### Table of mean nearest-neighbour distance and formation energy for crystals of space group Amm2

Below are mean nearest-neighbour distance and formation energy for 7 crystals of space group Amm2. Every value comes from PBEsol calculations done in the unnamed plane-wave code.

| crystal | mean nearest-neighbour distance (Å) | formation energy (eV/atom) |
|---|---|---|
| Y2V2AlSb | 2.7665 | −0.228 |
| KHf2FeO6 | 2.0616 | −2.461 |
| Pd4Pt2Si3 | 2.4412 | −0.771 |
| TiVSi4 | 2.4670 | −0.524 |
| Zr5HfAl2N2 | 2.3714 | −1.063 |
| Ti5TaO10 | 1.9262 | −2.914 |
| GaCuAg5Sn | 2.8157 | 0.001 |

Ordered by formation energy, the crystals fall in exactly the same sequence as when ordered by mean nearest-neighbour distance, with no exceptions. The highest formation energy in the table belongs to GaCuAg5Sn (0.001 eV/atom), the lowest formation energy to Ti5TaO10 (−2.914 eV/atom). Some of these crystals exist only on paper, and the calculations here do not show which of them can be made.